The following table contains calculated values of electronic permittivity and band gap for 6 crystals that contain oxygen. The calculations were carried out in Quantum ESPRESSO with PBEsol. The crystal structures used here had been relaxed beforehand with a different method, PBE. It should be kept in mind that the mean atomic mass follows from the formula and is not a result of the calculations.

| crystal | structure | electronic relative permittivity | band gap (eV) | mean atomic mass (u) |
|---|---|---|---|---|
| BaTiO3 | cubic perovskite | 6.8 | 1.711 | 47 |
| CaTiO3 | Amm2 | 5.6 | 2.310 | 27 |
| BaTiO3 | R3m | 5.6 | 2.570 | 47 |
| ZrSiO4 | I-4m2 | 4.2 | 3.291 | 31 |
| LaYO3 | P3m1 | 4.7 | 3.956 | 55 |
| ZrHfO4 | P-4m2 | 5.3 | 4.222 | 56 |

The largest band gap in the table is found for ZrHfO4 (4.222 eV), and the smallest band gap for BaTiO3 (cubic perovskite) (1.711 eV). When the crystals are compared in pairs, the one with the higher electronic permittivity usually has the smaller band gap. An exception to this tendency is formed by ZrHfO4 and ZrSiO4. The electronic permittivity of ZrHfO4 is higher (5.3 against 4.2), yet its band gap (4.222 eV) is larger than that of ZrSiO4 (3.291 eV). The table can be split into the 3 crystals that contain titanium and the rest. The mean band gap is 2.197 eV for the first group and 3.823 eV for the second.